**Crystals of four elements: mean nearest-neighbour distance, formation energy and density of states near the Fermi level**

The table below gives the mean nearest-neighbour distance, formation energy and density of states near the Fermi level of 15 crystals of four elements, as calculated with PBE in VASP. Unlike the other columns, the mean atomic mass requires no calculation, being fixed by the formula.

| crystal | mean atomic mass (u) | mean nearest-neighbour distance (Å) | formation energy (eV/atom) | DOS within 0.2 eV of the Fermi level (states/eV per atom) |
|---|---|---|---|---|
| Ga2InAsN2 (I-4m2) | 59.53 | 2.151 | -0.025 | 0.13 |
| AgSnTeSe (R3m) | 108.29 | 2.911 | -0.219 | 0.30 |
| InAgAuSn (P3m1) | 134.59 | 2.862 | -0.122 | 0.36 |
| Ni2PtSi4Ge (P2/m) | 62.18 | 2.356 | -0.264 | 0.36 |
| RbGaCuN2 (P-4m2) | 49.35 | 2.243 | 0.282 | 0.38 |
| TaNb3Mo2C3 (P3m1) | 76.40 | 2.161 | -0.447 | 0.40 |
| NbVCO (R3m) | 42.96 | 2.102 | -1.212 | 0.45 |
| TiTaW2N4 (P3m1) | 81.57 | 1.962 | -0.554 | 0.50 |
| KFeNiAs2 (I-4m2) | 60.70 | 2.548 | -0.374 | 0.51 |
| GaNiCuPd (F-43m) | 74.60 | 2.572 | -0.318 | 0.54 |
| GaIn4As4P (I4mm) | 85.97 | 2.744 | -0.013 | 0.56 |
| ZrHf2MoSi4 (Pmmm) | 82.06 | 2.666 | -0.354 | 0.58 |
| SrTaRu2Si2 (P4mm) | 87.81 | 2.600 | -0.293 | 0.67 |
| LiCuRu2O6 (R32) | 36.86 | 1.915 | -1.042 | 0.73 |
| NiAu2Pd2Pt3 (Fmm2) | 156.34 | 2.739 | 0.044 | 1.33 |

Crystals with a higher mean atomic mass tend, on the whole, to have a larger mean nearest-neighbour distance as well. An exception is found in TiTaW2N4 and RbGaCuN2. The mean atomic mass of TiTaW2N4 is higher (81.57 u against 49.35 u), but its mean nearest-neighbour distance, at 1.962 Å, is smaller than that of RbGaCuN2, at 2.243 Å. The values of mean nearest-neighbour distance lie between 1.915 Å, found for LiCuRu2O6, and 2.911 Å, found for AgSnTeSe.